**Computed band gap, mean nearest-neighbour distance and density across crystals of space group P-43m**

The table lists the band gap, mean nearest-neighbour distance and density of 9 crystals of space group P-43m, calculated with AM05 in SIESTA 5.4.2. The mean atomic mass is derived from the formula of each crystal and is not a calculated quantity.

```
crystal   band gap (eV)  mean nearest-neighbour distance (Å)  density (g/cm³)  mean atomic mass (u)
SiGe4Pb3           0.00                                2.581              6.6                117.53
ZnCd3O4            0.00                                2.057              6.5                 58.33
HgPb3S4            0.21                                2.680              6.0                118.80
Zn4SeO3            0.00                                2.056              5.8                 48.56
In4As3P            0.00                                2.608              5.3                 89.38
SiGe7              0.16                                2.447              4.8                 67.06
GaIn3P4            0.87                                2.460              4.6                 67.26
Zn4SeS3            2.02                                2.362              4.4                 54.58
Ga3InP4            1.25                                2.403              4.3                 55.99
```

The mean nearest-neighbour distance ranges from 2.056 Å for Zn4SeO3 to 2.680 Å for HgPb3S4. Crystals with a higher mean atomic mass tend to have a larger mean nearest-neighbour distance. The tendency does not hold for SiGe4Pb3 and In4As3P. The mean atomic mass of SiGe4Pb3 is higher, 117.53 u against 89.38 u, but its mean nearest-neighbour distance, 2.581 Å, is smaller than that of In4As3P, 2.608 Å.